Crystals of space group Amm2: computed volume per atom and band gap

r2SCAN+rVV10 calculations with the unnamed plane-wave code were performed for 10 crystals of space group Amm2, and the resulting volume per atom and band gap are given in the table. The mean atomic mass column is determined by the formula of each crystal, not by the calculations. Calculations of this kind do not indicate whether all of the listed crystals can be prepared, and some have been proposed only in theory.

```
crystal    volume per atom (Å³)  mean atomic mass (u)  band gap (eV)
Sr2NbBiO6                22.416                  57.3            3.4
Ca2NbBiO6                20.621                  47.8            3.3
PbTiO3                   12.398                  60.6            2.3
Nb6PbO16                 12.904                  44.4            2.1
Ba2NbBiO6                16.625                  67.3            0.4
LaNiC2                   13.780                  55.4            0.0
ScNb2VB4                 11.093                  40.6            0.0
Al3NiCuRh                12.955                  51.0            0.0
WMoSe6                   24.357                  94.2            0.0
ScNbPb2F6                15.782                  66.6            0.0
```

A clear connection between volume per atom and band gap cannot be established from these data. In the series Ca2NbBiO6 3.3 eV, Sr2NbBiO6 3.4 eV, Ba2NbBiO6 0.4 eV, where a single element is replaced by the next member down its group, the band gap does not change monotonically.